# Crystals that contain gallium: bulk modulus, mean nearest-neighbour distance, Debye temperature and shear modulus from calculation

For 10 crystals that contain gallium, the bulk modulus, mean nearest-neighbour distance, Debye temperature and shear modulus were calculated with r2SCAN+D3(BJ) in VASP, and the table gathers the results.

```json
[
  {"crystal": "Ga2AsP", "structure": "P-4m2", "bulk modulus (GPa)": 80, "mean nearest-neighbour distance (Å)": 2.38, "elastic Debye temperature (K)": 396, "shear modulus (GPa)": 53.2},
  {"crystal": "AlGaIn2Sb4", "structure": "P3m1", "bulk modulus (GPa)": 50, "mean nearest-neighbour distance (Å)": 2.71, "elastic Debye temperature (K)": 232, "shear modulus (GPa)": 26.2},
  {"crystal": "Al4Ga2Sb3As2P", "structure": "Pm", "bulk modulus (GPa)": 67, "mean nearest-neighbour distance (Å)": 2.49, "elastic Debye temperature (K)": 338, "shear modulus (GPa)": 39.2},
  {"crystal": "Al3GaSb2As2", "structure": "Amm2", "bulk modulus (GPa)": 66, "mean nearest-neighbour distance (Å)": 2.52, "elastic Debye temperature (K)": 332, "shear modulus (GPa)": 38.6},
  {"crystal": "AlGaInAs3", "structure": "P3m1", "bulk modulus (GPa)": 70, "mean nearest-neighbour distance (Å)": 2.47, "elastic Debye temperature (K)": 322, "shear modulus (GPa)": 39.3},
  {"crystal": "Al4Ga2Sb3P3", "structure": "Pm", "bulk modulus (GPa)": 70, "mean nearest-neighbour distance (Å)": 2.45, "elastic Debye temperature (K)": 365, "shear modulus (GPa)": 41.0},
  {"crystal": "Ga3AlN4", "structure": "P-43m", "bulk modulus (GPa)": 208, "mean nearest-neighbour distance (Å)": 1.91, "elastic Debye temperature (K)": 682, "shear modulus (GPa)": 115.5},
  {"crystal": "Ga2Au", "structure": "antifluorite", "bulk modulus (GPa)": 90, "mean nearest-neighbour distance (Å)": 2.63, "elastic Debye temperature (K)": 127, "shear modulus (GPa)": 9.9},
  {"crystal": "Ga3SbAsP", "structure": "Imm2", "bulk modulus (GPa)": 71, "mean nearest-neighbour distance (Å)": 2.45, "elastic Debye temperature (K)": 317, "shear modulus (GPa)": 38.6},
  {"crystal": "Ga2SbAs", "structure": "P-4m2", "bulk modulus (GPa)": 64, "mean nearest-neighbour distance (Å)": 2.52, "elastic Debye temperature (K)": 303, "shear modulus (GPa)": 40.1}
]
```

- A higher Debye temperature generally goes with a smaller mean nearest-neighbour distance here, although individual crystals may not follow it.
- Al4Ga2Sb3As2P and Ga3SbAsP do not fit the pattern. The Debye temperature of Al4Ga2Sb3As2P, 338 K, is higher than that of Ga3SbAsP, 317 K, but its mean nearest-neighbour distance is larger: 2.49 Å versus 2.45 Å.
- At the top stands Ga3AlN4, whose Debye temperature of 682 K is the highest in the table. At the other end lies Ga2Au, at 127 K.